Using PBEsol+D3 in GPAW 26.7.0, we obtain the Fermi velocity, density of states near the Fermi level and mean nearest-neighbour distance of 6 crystals that contain arsenic. The table below lists the results. We take the mean atomic mass directly from the formula rather than from the calculations.

| crystal | mean Fermi velocity (×10⁵ m/s) | DOS within 0.2 eV of the Fermi level (states/eV per atom) | mean atomic mass (u) | mean nearest-neighbour distance (Å) |
|---|---|---|---|---|
| MgSiAs2 (P3m1) | 3.00 | 0.3 | 50.56 | 2.37 |
| MgGeAs2 (P3m1) | 2.92 | 0.3 | 61.69 | 2.43 |
| AlSbAs2 (P-4m2) | 5.61 | 0.4 | 74.65 | 2.53 |
| AlAs (rock salt) | 7.65 | 0.4 | 50.95 | 2.61 |
| GaAs (rock salt) | 9.71 | 0.5 | 72.32 | 2.64 |
| InAs (rock salt) | 8.72 | 0.5 | 94.87 | 2.80 |

The Fermi velocity ranges from 2.92 ×10⁵ m/s for MgGeAs2 to 9.71 ×10⁵ m/s for GaAs. In most cases, a crystal with a higher density of states near the Fermi level also has a higher Fermi velocity. The series AlAs 7.65 ×10⁵ m/s, GaAs 9.71 ×10⁵ m/s, InAs 8.72 ×10⁵ m/s differs only in one element, taken from successive rows of one group, and the Fermi velocity does not follow a single direction.